**Computed mean nearest-neighbour distance, density of states near the Fermi level and formation energy for crystals of space group P6_3/mmc**

In the following table, 16 crystals of space group P6_3/mmc are compared by their mean nearest-neighbour distance, density of states near the Fermi level and formation energy, as calculated with LDA in CP2K. The chemical formula fixes the mean atomic mass, so this quantity requires no calculation.

```
crystal   mean nearest-neighbour distance (Å)  DOS within 0.2 eV of the Fermi level (states/eV per atom)  formation energy (eV/atom)  mean atomic mass (u)
TiC                                     2.049                                                       0.13                     −0.6260                  29.9
MoN                                     2.140                                                       0.38                     −0.8471                  55.0
CoSi                                    2.203                                                       0.81                      0.0979                  43.5
CoGe                                    2.270                                                       0.90                      0.2757                  65.8
Ni2Si                                   2.285                                                       0.54                     −0.5518                  48.5
MnCoSi                                  2.308                                                       0.77                     −0.4228                  47.3
AlP                                     2.327                                                       0.17                     −0.3561                  29.0
FeSe2                                   2.386                                                       0.46                     −0.2353                  71.3
MnAs                                    2.426                                                       0.81                      0.1022                  64.9
MoP                                     2.426                                                       0.42                     −0.7192                  63.5
Zr2SnC                                  2.471                                                       0.38                     −0.8882                  78.3
Zr2TlC                                  2.486                                                       0.29                     −0.7596                  99.7
Ni2SbTe2                                2.555                                                       0.48                     −0.2092                  98.9
FeTe2                                   2.594                                                       0.56                      0.0207                 103.7
Cu2Sn3                                  2.610                                                       0.38                      0.0483                  96.6
HgTe                                    2.818                                                       0.52                      0.0095                 164.1
```

Of the crystals listed, CoGe has the highest density of states near the Fermi level, at 0.90 states/eV per atom, and TiC has the lowest, at 0.13 states/eV per atom. Across the table, the density of states near the Fermi level is usually higher where the formation energy is higher.

Compared with Ni2Si, Cu2Sn3 has a higher formation energy (0.0483 eV/atom versus −0.5518 eV/atom) but a lower density of states near the Fermi level (0.38 states/eV per atom versus 0.54 states/eV per atom), contrary to the general pattern. Separating the 3 crystals that contain cobalt from the rest gives mean density of states near the Fermi level values of 0.83 states/eV per atom and 0.42 states/eV per atom respectively.